Band gaps across crystals that contain zirconium

For 9 crystals that contain zirconium, I ran PBE0@PBE calculations in GPAW and collected the band gaps in the table below. All geometries come from an earlier relaxation with r2SCAN. The mean atomic mass is not a calculated result. It follows directly from the chemical formula.

```
crystal                    band gap (eV)  mean atomic mass (u)
ZrSeO (half-Heusler)                 3.0                 62.06
BaSrZrSnO6 (P4/nmm)                  6.9                 53.09
BaSrZrHfO6 (F-43m)                   6.0                 59.07
ZrHfO4 (Pmmn)                        7.0                 55.62
BaSrZrSnO6 (I-4)                     6.7                 53.09
MgZrO3 (cubic perovskite)            2.8                 32.71
NaLaZr2O6 (Amm2)                     6.1                 44.03
SrZrO3 (Pnma)                        6.4                 45.37
BaSrZr2O6 (Imm2)                     6.1                 50.34
```

Of all entries, ZrHfO4 has the largest band gap (7.0 eV), while the band gap of MgZrO3 is smallest (2.8 eV). For this set, knowing the band gap tells you little about the mean atomic mass.

The 5 crystals that contain strontium have a mean band gap of 6.4 eV, against 4.7 eV for the rest. A close match in band gap does not mean a close mean atomic mass. BaSrZrHfO6 and NaLaZr2O6 have 6.0 eV and 6.1 eV, but 59.07 u and 44.03 u.